## Table of density and volume per atom for crystals of space group Cmmm

Values of density and volume per atom for 12 crystals of space group Cmmm. They were calculated in VASP 6.6.1 with PBEsol. The mean atomic mass is not a calculated result. It follows from the formula.

```
crystal  density (g/cm³)  mean atomic mass (u)  volume per atom (Å³)
TaRe                19.1                 183.6                  15.9
TaW                 18.3                 182.4                  16.6
TaRu                15.1                 141.0                  15.6
NbW                 14.0                 138.4                  16.4
VW                  13.6                 117.4                  14.4
TiMo                 7.8                  71.9                  15.4
AlNi                 6.1                  42.8                  11.7
Si3SnO8              5.2                  27.6                   8.9
TiSi                 4.5                  38.0                  14.1
TiAl2                3.6                  33.9                  15.7
Ba                   2.8                 137.3                  81.3
H                    0.1                   1.0                  15.4
```

The density of TaRe is 19.1 g/cm³, the highest here. The density of H is 0.1 g/cm³, the lowest here. There is a tendency here. Crystals with a higher density usually have a higher mean atomic mass. AlNi goes against this: its density is higher than that of Ba (6.1 g/cm³ against 2.8 g/cm³), yet its mean atomic mass is lower (42.8 u against 137.3 u). Density is mean atomic mass over volume per atom. Ba has the heavier atoms, but its volume per atom of 81.3 Å³ exceeds the 11.7 Å³ of AlNi by enough to make it less dense.